## Calculated values for crystals of space group Cm, formation energy and volume per atom

This memo covers 18 crystals of space group Cm. Their formation energy and volume per atom come from PBEsol calculations run in the unnamed code and are given in the table that follows.

```
crystal      formation energy (eV/atom)  volume per atom (Å³)
Sc5InO9                         -3.2302                 11.17
TaVAl2O8                        -2.8160                 11.24
Ta5NbN6                         -1.3400                 11.22
Al5InN6                         -1.1837                 11.21
HfMo2N3                         -0.9214                 10.41
ScZnCuSe3                       -0.8256                 23.18
Zr2HfTiSi8                      -0.7018                 15.62
Al2In2PN3                       -0.4501                 15.03
Ga3InN4                         -0.3903                 12.35
Co7PtSiGe7                      -0.3475                 12.97
Zn2PbTe2Se                      -0.3292                 29.87
CdCu2PbTeS3                     -0.2649                 23.47
Ga7Sb4As3                       -0.1828                 25.92
AlIn2BiAs2                      -0.1270                 29.04
Ge2BiSbTe5                      -0.0815                 30.63
Ga6PN5                          -0.0495                 13.04
TaNb2Co3                        -0.0352                 13.87
AlIn2BAs4                       -0.0057                 22.66
```

Of the crystals listed, AlIn2BAs4 has the highest formation energy (-0.0057 eV/atom) and Sc5InO9 has the lowest formation energy (-3.2302 eV/atom). The table shows a positive tendency between formation energy and volume per atom. A higher formation energy mostly comes with a larger volume per atom. A counterexample: TaNb2Co3 (formation energy -0.0352 eV/atom, volume per atom 13.87 Å³) and Zn2PbTe2Se (formation energy -0.3292 eV/atom, volume per atom 29.87 Å³). The formation energy of TaNb2Co3 is higher, yet its volume per atom is smaller.